The table below lists the bulk modulus, longitudinal speed of sound and transverse speed of sound of 12 crystals that contain nitrogen, calculated with CHGNet 0.3.0 in the chgnet package.

```
crystal    structure  bulk modulus (GPa)  longitudinal speed of sound (km/s)  transverse speed of sound (km/s)
Ga4As3N        P-43m                  41                                3.24                             1.393
AlGaIn2N4         Pm                 138                                5.77                             2.757
Y3InN4          Cmmm                 145                                5.80                             2.808
LaN        rock salt                 146                                5.32                             2.281
CrN           I4/mmm                 158                                5.90                             2.570
ThN        rock salt                 205                                4.87                             2.180
AlN        rock salt                 216                                9.90                             5.789
ZrN        rock salt                 220                                6.32                             2.598
HfN        rock salt                 248                                4.74                             1.810
TiN        rock salt                 252                                8.08                             3.707
TaN        rock salt                 295                                4.55                             0.824
TaN          WC type                 322                                5.37                             2.300
```

The transverse speed of sound ranges from 0.824 km/s for TaN (rock salt) to 5.789 km/s for AlN. Where the transverse speed of sound is higher, the longitudinal speed of sound is mostly higher as well. AlGaIn2N4 goes against this trend. Its transverse speed of sound is higher than that of CrN, 2.757 km/s against 2.570 km/s. Yet its longitudinal speed of sound is lower, 5.77 km/s against 5.90 km/s. For TiN 3.707 km/s, ZrN 2.598 km/s, HfN 1.810 km/s, where a single element moves down its group, the transverse speed of sound falls from each crystal to the next.